## Calculated degree of spin polarisation near the Fermi level, net spin moment per atom, density and lattice parameter a of crystals of space group P6_3mc

Below are 8 crystals of space group P6_3mc. Their degree of spin polarisation near the Fermi level, net spin moment per atom, density and lattice parameter a come from calculations with PBEsol in VASP.

```
crystal  degree of spin polarisation (%)  net moment per atom (μB)  density (g/cm³)  a (Å)
LiFeSe2                               94                     0.250              5.6  3.554
NdCuSn                                89                     1.070              8.1  4.542
CeCuSn                                83                     0.295              8.1  4.566
NdAgSn                                85                     1.083              8.4  4.742
CeHgSn                                67                     0.338             10.1  4.974
NdAuSn                                88                     1.084             10.5  4.702
DyAuGe                                91                     1.593             11.7  4.413
NdAuPb                                86                     1.102             12.0  4.791
```

Crystals with a higher degree of spin polarisation near the Fermi level mostly have a smaller lattice parameter a. This is a trend, not a strict rule. NdAuPb and CeCuSn go against this trend. The degree of spin polarisation near the Fermi level of NdAuPb is higher (86 % against 83 %). But its lattice parameter a is larger (4.791 Å against 4.566 Å). In the series NdCuSn 89 %, NdAgSn 85 %, NdAuSn 88 %, one element moves down its group. The degree of spin polarisation near the Fermi level does not change in one direction only. In the table, the degree of spin polarisation near the Fermi level ranges from 67 % for CeHgSn to 94 % for LiFeSe2. So LiFeSe2 has the highest degree of spin polarisation near the Fermi level and CeHgSn the lowest degree of spin polarisation near the Fermi level.